**Films with (001) faces: electron affinity, ionisation energy and minimum direct gap**

Below are the electron affinity, ionisation energy and minimum direct gap of 6 films with (001) faces. None of these numbers are measured. They come from BLYP calculations done in VASP. Before these calculations, the structures had been relaxed with a different method, PBEsol.

\begin{tabular}{lrrrrr}
\hline
crystal & crystal structure & film & electron affinity (eV) & ionisation energy (eV) & minimum direct gap (eV) \\
\hline
Sc2GaN3(001) & I4/mmm & 13.2 Å & 2.913 & 3.23 & 0.3 \\
InI(001) & Cmcm & 9.4 Å & 3.233 & 4.93 & 1.7 \\
BiVO4(001) & I4\_1/a & 11.6 Å & 4.893 & 7.03 & 2.2 \\
YNbO4(001) & P2/c & 10.5 Å & 3.557 & 7.06 & 3.6 \\
BiAsO4(001) & I4\_1/a & 11.6 Å & 4.489 & 7.11 & 2.8 \\
ZrGeO4(001) & I4\_1/a & 10.5 Å & 3.501 & 7.39 & 3.9 \\
\hline
\end{tabular}

Of all the entries, ZrGeO4(001) comes out with the highest ionisation energy (7.39 eV) and Sc2GaN3(001) with the lowest (3.23 eV). Crystals with a larger minimum direct gap tend to have a higher ionisation energy as well, though this is a tendency rather than a strict rule. YNbO4(001) and BiAsO4(001) are a case where the trend breaks. Although YNbO4(001) has the larger minimum direct gap, at 3.6 eV versus 2.8 eV, its ionisation energy is lower, at 7.06 eV versus 7.11 eV.